For 7 point defects in crystals that contain zinc, we calculated gap between filled and empty levels, distance to the site's neighbours, change in volume per atom and maximum atomic spin moment with r2SCAN+rVV10 as implemented in the unnamed plane-wave code, and the results are collected below.

| crystal | crystal structure | defect | gap between filled and empty levels (eV) | mean distance to neighbours (Å) | change in volume (%) | max. spin moment of an atom (μB) |
|---|---|---|---|---|---|---|
| ZnSnO3 | R-3 | Fe-doped, cell of 40 atoms | 0.00 | 1.966 | −1.53 | 3.4 |
| ZnS | zinc blende | 6.25% Co | 1.89 | 2.288 | −0.36 | 2.4 |
| Cu2ZnSnSe4 | I-42m | Nb-doped, cell of 40 atoms | 0.05 | 2.485 | −0.60 | 0.7 |
| ZnTe | wurtzite | P-doped, cell of 36 atoms | 0.72 | 2.806 | 1.08 | 0.5 |
| Y2ZnNiO6 | R-3 | Al-doped, cell of 40 atoms | 0.00 | 1.902 | −0.93 | 0.4 |
| Zn2AlCuS4 | I-42m | Pb-doped, cell of 40 atoms | 0.10 | 2.652 | 2.67 | 0.1 |
| TiZnO3 | R3c | In-doped, cell of 40 atoms | 0.00 | 2.166 | 1.39 | 0.1 |

The gap between filled and empty levels and the distance to the site's neighbours tend to go up together: where the gap between filled and empty levels is larger, the distance to the site's neighbours is mostly larger as well. Look at ZnS with 6.25% Co and Pb-doped Zn2AlCuS4 to see that the rule is not strict: ZnS with 6.25% Co has a larger gap between filled and empty levels (1.89 eV against 0.10 eV), but a smaller distance to the site's neighbours (2.288 Å against 2.652 Å). The 3 crystals that contain oxygen have a mean gap between filled and empty levels of 0.00 eV, and the others one of 0.69 eV.